Calculations with Quantum ESPRESSO at the PBE level yielded the ionisation energy, electron affinity, mean nearest-neighbour distance and minimum direct gap reported below for 17 films with (010) faces that contain oxygen.

```
crystal         crystal structure    film  ionisation energy (eV)  electron affinity (eV)  mean nearest-neighbour distance (Å)  minimum direct gap (eV)
Ba2LaNbO6(010)               C2/m   9.2 Å                   5.015                   2.913                                 2.17                    2.103
TiO2(010)                    Pnma   9.4 Å                   7.336                   4.393                                 1.83                    3.060
Ba2TaBiO6(010)               C2/m   9.1 Å                   4.499                   3.483                                 2.15                    1.044
Sc2TiSiO7(010)                 Cm   8.8 Å                   6.367                   2.542                                 1.78                    3.834
SiGeN2O(010)                   Cc  11.4 Å                   6.596                   4.241                                 1.70                    2.391
TaVO5(010)                 P2_1/m   7.5 Å                   6.659                   4.981                                 1.77                    1.782
ZnWO4(010)                   P2/c   5.8 Å                   7.366                   3.947                                 1.86                    3.521
PbSO3(010)                 P2_1/m   5.4 Å                   6.269                   2.936                                 1.72                    3.367
ZrTiO4(010)                    Pc   5.0 Å                   7.609                   4.379                                 1.92                    3.230
MgZn4CdO6(010)                 Cm   5.0 Å                   6.375                   4.557                                 1.93                    1.832
Ba2PdO3(010)                 Immm   4.1 Å                   3.014                   2.300                                 2.20                    0.898
TaGaO4(010)                Pmc2_1   5.0 Å                   7.877                   4.497                                 1.96                    3.380
ZnCdO2(010)                    Cm   6.8 Å                   5.774                   4.904                                 1.99                    0.870
Ta2O5(010)                   Cmmm  19.7 Å                   5.613                   4.607                                 1.95                    1.995
Na2ZnGeO4(010)               C2/m   7.6 Å                   4.321                   2.987                                 1.99                    1.454
Cs2CuAgO2(010)               C2/m   5.9 Å                   2.184                   1.270                                 2.20                    0.914
SiCO4(010)                     Cc   3.9 Å                   8.168                   2.199                                 1.43                    6.077
```

The mean nearest-neighbour distance tends to decrease as the ionisation energy increases, so that crystals whose ionisation energy is higher mostly show a smaller mean nearest-neighbour distance. For TaGaO4(010) and PbSO3(010) the tendency does not hold. With 7.877 eV, the ionisation energy of TaGaO4(010) is higher than the 6.269 eV of PbSO3(010), yet its mean nearest-neighbour distance, 1.96 Å, is larger than 1.72 Å.